Values of Debye temperature, Young's modulus and elastic constant C12 in crystals of three elements

Calculated Debye temperature, Young's modulus and elastic constant C12 (method PET-MAD-S 1.6, code UPET) are tabulated for 13 crystals of three elements.

| crystal | elastic Debye temperature (K) | Young's modulus (GPa) | C12 (GPa) |
|---|---|---|---|
| TaVN2 (P3m1) | 339 | 135 | 192.60 |
| Nb3Al3C5 (P6_3/mmc) | 722 | 333 | 161.50 |
| WSiAs (P4/nmm) | 379 | 214 | 153.86 |
| TiTa3C3 (R3m) | 479 | 343 | 133.58 |
| TaAlRu2 (Heusler) | 435 | 305 | 124.93 |
| Nb6BiSb (Pm-3) | 359 | 207 | 82.26 |
| Al3Ga3Cu2 (P-4m2) | 255 | 56 | 60.44 |
| TlSiP (R3m) | 265 | 82 | 45.04 |
| KTiS2 (P-3m1) | 419 | 92 | 40.19 |
| Li4AgBr5 (R-3m) | 244 | 44 | 18.20 |
| BaNaF3 (cubic perovskite) | 383 | 98 | 14.52 |
| La4Bi3Sb (Pm-3m) | 181 | 61 | 10.44 |
| NaMgAs (P4/nmm) | 334 | 60 | 4.83 |

TaVN2 marks the upper end of the elastic constant C12 range with 192.60 GPa, and NaMgAs the lower end with 4.83 GPa. A higher elastic constant C12 mostly goes with a higher Young's modulus. Compare Al3Ga3Cu2 and BaNaF3: elastic constant C12 60.44 GPa and 14.52 GPa, Young's modulus 56 GPa and 98 GPa. Despite the higher elastic constant C12, Al3Ga3Cu2 has the lower Young's modulus.